## Volume per atom and lattice parameter c of crystals of space group P-42m that contain nitrogen

The volume per atom and lattice parameter c given here for 9 crystals of space group P-42m that contain nitrogen come from SevenNet-0 calculations in SevenNet. The mean atomic mass is taken from the formula, not from any calculation.

| crystal | volume per atom (Å³) | c (Å) | mean atomic mass (u) |
|---|---|---|---|
| YGa2InN4 | 14.464 | 4.94 | 50 |
| ScGa2InN4 | 13.497 | 4.81 | 44 |
| YAl2InN4 | 13.790 | 4.90 | 39 |
| Al2InAsN4 | 12.899 | 4.80 | 37 |
| Al2GaInN4 | 12.198 | 4.62 | 37 |
| ScAl2InN4 | 12.858 | 4.75 | 34 |
| ScAlGa2N4 | 12.147 | 4.56 | 33 |
| Al2InBN4 | 10.518 | 4.30 | 29 |
| ScGaB2N4 | 9.107 | 4.42 | 24 |

The lattice parameter c ranges from 4.30 Å for Al2InBN4 to 4.94 Å for YGa2InN4. The lattice parameter c mostly follows the volume per atom, being larger in crystals whose volume per atom is larger. Al2InBN4 is an exception: its volume per atom is larger than that of ScGaB2N4 (10.518 Å³ against 9.107 Å³), yet its lattice parameter c is smaller (4.30 Å against 4.42 Å).